### Table of crystals of space group P4_2/mmc with maximum zone-centre phonon frequency without LO shift, bulk modulus, elastic constant C44 and elastic constant C33

Here are 9 crystals of space group P4_2/mmc with their maximum zone-centre phonon frequency without LO shift, bulk modulus, elastic constant C44 and elastic constant C33. These values come from PBEsol calculations run in the unnamed code.

```
crystal     max. phonon at Γ, no LO shift (cm⁻¹)  bulk modulus (GPa)  C44 (GPa)  C33 (GPa)
BaSrHfTiO6                                   849               175.9     100.51     340.20
BaSrHfSnO6                                   815               163.6      88.09     319.00
LiPbN                                        752                65.7       1.80     118.80
NiO                                          671               211.2      43.12     462.76
LiPbP                                        591                39.1       4.32      49.22
LiPbAs                                       531                36.5       4.59      45.26
LiCuS                                        485                76.5      44.54     121.98
SrAgAs                                       307                40.1       5.32      46.40
PtSe                                         285               120.0      17.63     268.57
```

Of all the entries, LiPbAs has the lowest elastic constant C33 (45.26 GPa), while NiO has the highest (462.76 GPa). On the whole, bulk modulus and elastic constant C33 rise together here. Where the bulk modulus is higher, the elastic constant C33 is usually higher as well. For SrAgAs and LiPbP, the bulk modulus is 40.1 GPa and 39.1 GPa, and the elastic constant C33 is 46.40 GPa and 49.22 GPa. Here the crystal with the higher bulk modulus has the lower elastic constant C33, against the tendency. The mean elastic constant C33 is 373.99 GPa for the 3 crystals that contain oxygen and 108.37 GPa for all the others.